Below are Fermi velocity, density, density of states near the Fermi level and volume per atom of 9 elemental crystals. All values were calculated with r2SCAN+rVV10 in VASP 6.6.1.

| crystal | structure | mean Fermi velocity (×10⁵ m/s) | density (g/cm³) | DOS within 0.2 eV of the Fermi level (states/eV per atom) | volume per atom (Å³) |
|---|---|---|---|---|---|
| W | fcc | 4.84 | 19.10 | 1.2 | 15.984 |
| Nb | bcc | 5.81 | 8.50 | 1.5 | 18.154 |
| Fe | bcc | 4.43 | 7.99 | 0.7 | 11.609 |
| Cr | bcc | 5.69 | 7.74 | 0.6 | 11.149 |
| Ge | R-3m | 8.00 | 5.27 | 0.4 | 22.870 |
| Ti | fcc | 3.52 | 4.62 | 1.6 | 17.223 |
| Br | Immm | 8.68 | 4.55 | 0.5 | 29.152 |
| Sc | hcp | 2.40 | 3.02 | 1.9 | 24.744 |
| Sr | bcc | 2.85 | 2.65 | 1.5 | 54.844 |

The largest volume per atom belongs to Sr (54.844 Å³), the smallest volume per atom to Cr (11.149 Å³). Crystals with a higher density mostly have a smaller volume per atom, with some exceptions. W and Cr go against this: W has the higher density (19.10 g/cm³ against 7.74 g/cm³) but the larger volume per atom (15.984 Å³ against 11.149 Å³). W has the larger volume per atom but is denser than Cr, because its atoms are heavier on average (183.8 u against 52.0 u).